Computed maximum zone-centre phonon frequency without LO shift and density of crystals that contain sulfur

Calculations with SevenNet-0 in SevenNet gave the maximum zone-centre phonon frequency without LO shift and density shown here. The table contains 13 crystals that contain sulfur.

| crystal | max. phonon at Γ, no LO shift (cm⁻¹) | density (g/cm³) |
|---|---|---|
| Pb2SeS (P3m1) | 170.45 | 7.52 |
| HgPbSeS (Pmm2) | 191.88 | 6.53 |
| HgPb5Se2S4 (P-6m2) | 242.77 | 6.19 |
| Hf2Te2SeS (C2/m) | 248.97 | 7.14 |
| Ag3Bi2SbS6 (P-3m1) | 251.38 | 6.55 |
| ZnCdSeS (P3m1) | 261.24 | 4.82 |
| Zn3Se2S (I-4m2) | 263.29 | 4.76 |
| K2TaNbS6 (P4/mmm) | 336.42 | 3.97 |
| Zr2Pb3S7 (I4/mmm) | 360.76 | 5.62 |
| ScFe2CuS4 (P4/mmm) | 377.41 | 4.53 |
| LuPb2AsS6 (P4/mmm) | 388.96 | 5.80 |
| LaTiSO2 (P4/mmm) | 405.52 | 5.46 |
| Sr6CSN2 (P4/mmm) | 424.19 | 3.86 |

A higher maximum zone-centre phonon frequency without LO shift tends to go with a lower density. The rule does not hold for every pair. Against the trend, the density of LuPb2AsS6 is higher than that of Zn3Se2S, at 5.80 g/cm³ against 4.76 g/cm³. This holds although the maximum zone-centre phonon frequency without LO shift of LuPb2AsS6 is higher, at 388.96 cm⁻¹ against 263.29 cm⁻¹.